**Crystals that contain titanium: elastic constant C11, Young's modulus and transverse speed of sound**

The values in the table are computed ones: the elastic constant C11, Young's modulus and transverse speed of sound of 11 crystals that contain titanium, from MACE-MPA-0 runs in MACE.

| crystal | C11 (GPa) | Young's modulus (GPa) | transverse speed of sound (km/s) |
|---|---|---|---|
| TiTaCo (P3m1) | 190.86 | 86 | 1.686 |
| TiNbPC (P4/mmm) | 367.59 | 292 | 4.397 |
| TiTa3Co8 (P-4m2) | 329.81 | 202 | 2.542 |
| Ti2V2WC5 (R-3m) | 576.33 | 468 | 4.951 |
| Ti3Mo2N5 (I4/mmm) | 471.80 | 261 | 3.737 |
| KLaTi2O6 (Fm-3m) | 328.98 | 265 | 4.559 |
| TiMo (CsCl type) | 169.39 | 33 | 1.230 |
| TiMo2 (CdI2 type) | 304.04 | 198 | 2.963 |
| TiCu2W (P4/mmm) | 254.57 | 152 | 2.335 |
| TiCo2Sn (Heusler) | 192.68 | 139 | 2.450 |
| Ti4VN5 (R-3m) | 420.60 | 358 | 5.078 |

Among these crystals, TiMo has the lowest transverse speed of sound, 1.230 km/s, while Ti4VN5 has the highest transverse speed of sound, 5.078 km/s. A higher Young's modulus is usually found in the crystals with a higher transverse speed of sound, although not in every case. The tendency does not hold for KLaTi2O6 and TiNbPC. The transverse speed of sound of KLaTi2O6 is higher, 4.559 km/s compared with 4.397 km/s, but its Young's modulus, 265 GPa, is lower than that of TiNbPC, 292 GPa. Averaged over the 3 crystals that contain cobalt, the transverse speed of sound is 2.226 km/s. For the remaining crystals the average is 3.656 km/s.